A table of effective hole mass and band gap for crystals of space group P2/m that contain nitrogen

For 10 crystals of space group P2/m that contain nitrogen, the effective hole mass and band gap were calculated with r2SCAN. The calculations were done in VASP 6.6.1. The table shows the results. These calculations start from structures that had already been relaxed with PBEsol. The calculations did not produce the mean atomic mass. It was worked out from the formula.

```
crystal	hole mass (mₑ)	mean atomic mass (u)	band gap (eV)
YSc2AlN4	0.362	33	0.669
Y6ScGaN8	0.419	48	0.724
Y5InN6	0.452	54	1.060
ScAlN2	0.457	25	1.074
YAl2GaN4	0.460	34	1.323
Sc5InN6	0.473	35	0.900
Li4YNbN4	0.531	27	1.242
Li4LaNbN4	0.534	32	1.159
YAl2InN4	0.594	39	2.010
Al5InN6	0.861	28	4.162
```

In most cases, a larger band gap goes with a larger effective hole mass. Comparing ScAlN2 and Sc5InN6 shows an exception. The band gap is larger for ScAlN2 (1.074 eV) than for Sc5InN6 (0.900 eV). The effective hole mass, however, is smaller for ScAlN2 (0.457 mₑ) than for Sc5InN6 (0.473 mₑ).